# Table of effective hole mass and band gap for crystals that contain scandium

The table lists effective hole mass and band gap for 11 crystals that contain scandium, calculated with WC in SIESTA 5.4.2. All crystal structures had been relaxed with PBE before these calculations.

| crystal | hole mass (mₑ) | band gap (eV) |
|---|---|---|
| Sc5AlN6 (P31m) | 0.4 | 0.7 |
| Sc2GaN3 (Immm) | 0.4 | 0.8 |
| Sc4GaInN6 (Pmmn) | 0.5 | 0.9 |
| ScGaInN3 (Imm2) | 0.5 | 1.0 |
| YSc2In2N5 (R3m) | 0.4 | 1.2 |
| Sc2AlGaIn2N6 (Pmm2) | 0.5 | 1.4 |
| ScGaCu2O4 (P312) | 3.0 | 1.5 |
| LuScGa2O6 (P-3m1) | 1.1 | 2.3 |
| ScAl2InO6 (R3) | 2.1 | 3.3 |
| LaScAl2O6 (R32) | 1.0 | 3.7 |
| ScAl2GaO6 (R3) | 1.7 | 4.3 |

In this table, a larger effective hole mass usually comes with a larger band gap. The tendency fails for ScGaCu2O4 compared with LaScAl2O6. Its effective hole mass is larger (3.0 mₑ against 1.0 mₑ), but its band gap is smaller (1.5 eV against 3.7 eV). The 5 crystals that contain oxygen have a mean effective hole mass of 1.8 mₑ, the others one of 0.5 mₑ.